# Mean nearest-neighbour distance, effective electron mass and band gap of crystals of space group P31m

For 7 crystals of space group P31m, the mean nearest-neighbour distance, effective electron mass and band gap given here were calculated with PBEsol, using VASP 6.6.1.

| crystal | mean nearest-neighbour distance (Å) | electron mass (mₑ) | band gap (eV) |
|---|---|---|---|
| Li2Al3AgTe6 | 2.74 | 0.3 | 0.354 |
| AlIn3B2Sb3P3 | 2.26 | 0.2 | 0.570 |
| Cd6Te5S | 2.69 | 0.1 | 0.585 |
| Al6Sb2As3P | 2.46 | 0.1 | 1.021 |
| Mg2ZnCd3Te6 | 2.73 | 0.1 | 1.222 |
| ScIn2B3N6 | 1.70 | 0.5 | 1.606 |
| Li5AgI6 | 2.74 | 0.3 | 3.445 |

The effective electron mass does not follow the mean nearest-neighbour distance in any clear way here. Mg2ZnCd3Te6 and Li5AgI6 differ little in mean nearest-neighbour distance (2.73 Å and 2.74 Å) but clearly in effective electron mass (0.1 mₑ and 0.3 mₑ).